**Tin vacancies: maximum shift of a host atom, defect formation energy and outward shift of the neighbours**

I ran PET-OMat-S calculations in UPET for 12 tin vacancies. The table gives the resulting maximum shift of a host atom, defect formation energy and outward shift of the neighbours for each of them.

| crystal | crystal structure | defect | max. shift of a host atom (Å) | defect formation energy (eV) | mean outward shift of neighbours (Å) |
|---|---|---|---|---|---|
| Si7Sn3 | R3m | Sn vacancy (site 1 of 3), cell of 29 atoms | 0.576 | 2.8 | -0.45 |
| AuSn | NiAs type | Sn vacancy, cell of 31 atoms | 0.098 | 1.0 | 0.03 |
| HfPdSn | half-Heusler | Sn vacancy, cell of 23 atoms | 0.040 | 3.8 | 0.00 |
| Co3Ag3Sn2 | R-3m | Sn vacancy, cell of 31 atoms | 0.449 | 1.9 | -0.03 |
| Sr2SnS4 | Ama2 | Sn vacancy, cell of 27 atoms | 2.677 | 3.3 | -0.62 |
| Sn4PbTe5 | I4/mmm | Sn vacancy (site 2 of 2), cell of 29 atoms | 0.163 | 0.9 | 0.05 |
| Si4SnC5 | P3m1 | Sn vacancy, cell of 39 atoms | 0.217 | 3.8 | -0.02 |
| Ag2AuSn | P4/mmm | Sn vacancy, cell of 31 atoms | 0.068 | 0.7 | -0.07 |
| CoSn2 | I4/mcm | Sn vacancy, cell of 23 atoms | 0.183 | 1.2 | -0.02 |
| Si6GeSn | R3m | Sn vacancy, cell of 31 atoms | 0.595 | 2.9 | -0.42 |
| Si2SnO6 | C2 | Sn vacancy, cell of 35 atoms | 0.353 | 11.6 | 0.09 |
| Si7Sn2C | Cm | Sn vacancy (site 2 of 2), cell of 29 atoms | 1.320 | 1.2 | -0.65 |

No crystal in the table has an outward shift of the neighbours above that of the Sn vacancy in Si2SnO6 (0.09 Å) or below that of the Sn vacancy in Si7Sn2C (-0.65 Å). I see a tendency for outward shift of the neighbours and maximum shift of a host atom to move in opposite directions, with some exceptions. There are exceptions, such as the Sn vacancy in Si2SnO6 and the Sn vacancy in Ag2AuSn: the Sn vacancy in Si2SnO6 has the larger outward shift of the neighbours (0.09 Å against -0.07 Å), yet its maximum shift of a host atom is larger (0.353 Å against 0.068 Å).